Calculated distance to the site's neighbours, change in volume per atom and density of states near the Fermi level for point defects in crystals that contain niobium

Here we compare distance to the site's neighbours, change in volume per atom and density of states near the Fermi level for 12 point defects in crystals that contain niobium. The values come from calculations with PBEsol, run in the unnamed plane-wave code.

| crystal | crystal structure | defect | mean distance to neighbours (Å) | change in volume (%) | DOS within 0.4 eV of the Fermi level (states/eV per atom) |
|---|---|---|---|---|---|
| NbRu3 | Cu3Au type | 4.17% Co | 2.6909 | -0.69 | 1.093 |
| TaNbN2 | P-6 | H-doped, cell of 36 atoms | 2.1249 | -0.30 | 0.195 |
| Nb2AlC | P6_3/mmc | 12.5% Cd | 3.0053 | 1.10 | 0.383 |
| NbN | WC type | Cr-doped, cell of 36 atoms | 2.1639 | -1.31 | 0.154 |
| Ta6NbC7 | Immm | 8.33% Hf | 2.2521 | 0.72 | 0.312 |
| NbS | WC type | 3.7% Se | 2.5695 | 0.52 | 0.586 |
| NbB | Cmcm | N-doped, cell of 28 atoms | 2.0610 | 0.78 | 0.292 |
| Zr2NbC2N | P-3m1 | W-doped, cell of 24 atoms | 2.2231 | -0.81 | 0.276 |
| BaNb4O6 | P4/mmm | Sb-doped, cell of 33 atoms | 2.2225 | 2.58 | 0.266 |
| Nb3Ir | Pm-3n | 25% Pt | 2.8773 | 0.38 | 0.822 |
| TaNbMo4P6 | Cm | S-doped, cell of 24 atoms | 2.4620 | -0.08 | 0.443 |
| Nb3Au2 | I4/mmm | Pt-doped, cell of 25 atoms | 2.9963 | -0.35 | 0.684 |

Compare the two ends. Nb2AlC with 12.5% Cd shows the largest distance to the site's neighbours, 3.0053 Å. N-doped NbB shows the smallest distance to the site's neighbours, 2.0610 Å. As a rule, a larger distance to the site's neighbours goes with a higher density of states near the Fermi level. Some crystals may not follow it.

Nb2AlC with 12.5% Cd goes against this. Its distance to the site's neighbours is larger than that of NbRu3 with 4.17% Co, 3.0053 Å against 2.6909 Å. Yet its density of states near the Fermi level is lower: 0.383 states/eV per atom against 1.093 states/eV per atom. Another case goes against the trend. Compare Cr-doped NbN with N-doped NbB. For distance to the site's neighbours, Cr-doped NbN leads with 2.1639 Å, while N-doped NbB has 2.0610 Å. For density of states near the Fermi level, the order does not follow: Cr-doped NbN has 0.154 states/eV per atom, N-doped NbB has 0.292 states/eV per atom, so the value for Cr-doped NbN is lower. Group the crystals by whether they contain nitrogen. There are 3 that do, with a mean distance to the site's neighbours of 2.1706 Å. The others have a mean of 2.5708 Å.